Debye temperature, longitudinal speed of sound and minimum optical phonon frequency for a set of crystals of space group Amm2

Below are the Debye temperature, longitudinal speed of sound and minimum optical phonon frequency of 18 crystals of space group Amm2. All values were calculated with PET-OMat-S, using UPET 0.3.1.

```
crystal      elastic Debye temperature (K)  longitudinal speed of sound (km/s)  min. optical phonon at Γ (cm⁻¹)
TiCrH                                  559                                6.93                              224
Ti3WSi8                                536                                6.84                              110
TaWO5                                  437                                6.35                               51
Zn3GaNi3Pb                             232                                3.67                               28
B4PN3                                 1396                               13.15                              263
Zn3GaNi3As                             272                                4.36                               32
TaNb5C6                                468                                6.70                               71
CuAuPt4Sn2                             184                                3.53                               36
TiWSi4                                 443                                6.03                               99
SrZrSi2                                351                                4.99                              124
CoPd5Ge3                               273                                4.52                               57
Zr2CoAg                                226                                4.28                               93
TiCo4Ir2W                              439                                5.52                              103
Zr2Ru3MoSi3                            451                                6.34                              107
MgZn2CdS4                              308                                5.05                               57
TaWMo2P4                               505                                6.39                              114
Pd5IrSi2Ge                             288                                4.67                               52
ZrHf2MoO8                              493                                5.95                               89
```

The highest Debye temperature belongs to B4PN3 (1396 K), the lowest Debye temperature to CuAuPt4Sn2 (184 K). A higher Debye temperature generally goes with a higher longitudinal speed of sound. An exception: ZrHf2MoO8, with a higher Debye temperature than TaWO5 (493 K against 437 K), has a longitudinal speed of sound of 5.95 km/s, which is lower than the 6.35 km/s of TaWO5.